Reading a table of crystals that contain strontium: density and volume per atom

Consider the following 7 crystals that contain strontium. Their density and volume per atom were calculated using UPET 0.3.1 at the PET-OMat-S level, and the results are given in the table. We cannot tell from such calculations whether every crystal here can be made, and some are known only on paper.

| crystal | density (g/cm³) | volume per atom (Å³) |
|---|---|---|
| Sr2IrO4 (I4/mmm) | 7.185 | 14.2 |
| Sr2ZrHfO6 (Amm2) | 6.242 | 14.4 |
| BaSrZr2O6 (Imm2) | 5.686 | 14.7 |
| SrMn2P2 (P-3m1) | 4.734 | 18.2 |
| SrCoSO2 (P4/mmm) | 4.640 | 15.1 |
| SrTiMnSe4 (Imma) | 4.548 | 26.4 |
| SrLiSbS3 (P2_1/c) | 3.455 | 25.0 |

As a general tendency, where the volume per atom is larger, the density is lower. This does not hold for every pair. Although the volume per atom of SrMn2P2 (18.2 Å³) is larger than that of SrCoSO2 (15.1 Å³), the density of SrMn2P2 is higher: 4.734 g/cm³ against 4.640 g/cm³. The density is highest for Sr2IrO4 (7.185 g/cm³) and lowest for SrLiSbS3 (3.455 g/cm³).